Summary of density and volume per atom in crystals that contain lead

Using VASP 6.6.1 with PBEsol, we computed density and volume per atom for 12 crystals that contain lead. The values follow. The mean atomic mass is not a calculated result but follows from the formula.

```
crystal      structure  mean atomic mass (u)  density (g/cm³)  volume per atom (Å³)
BaPbBi2         P4/mmm                   191            9.797                32.308
CdPb3Te4          C2/m                   156            8.132                31.762
CdGePbTe4          I-4                   129            5.973                35.846
Sn5Pb5Te4S6         Cm                   117            6.929                27.948
CdSnPbSe3         I4mm                   113            7.210                25.919
Cu6SnPb           Pmm2                    88           10.167                14.437
Fe3Ge2Pb        P6/mmm                    87            9.608                14.978
La2Cu2PbO6      I4/mmm                    64            8.027                13.316
SrTi2PbS6       P4/mmm                    58            4.638                20.869
TiCu2PbO4        I-4m2                    56            7.327                12.640
Sr2TiPbO6         I4/m                    53            6.634                13.174
Ti2SiPbO6         P4mm                    43            5.360                13.230
```

Crystals whose mean atomic mass is higher tend to have a larger volume per atom as well. One case against the tendency is Cu6SnPb versus SrTi2PbS6: mean atomic mass 88 u against 58 u, but volume per atom 14.437 Å³ against 20.869 Å³, so the volume per atom of Cu6SnPb is smaller. Mean volume per atom: 31.852 Å³ for the 3 crystals that contain tellurium, 17.875 Å³ for the others.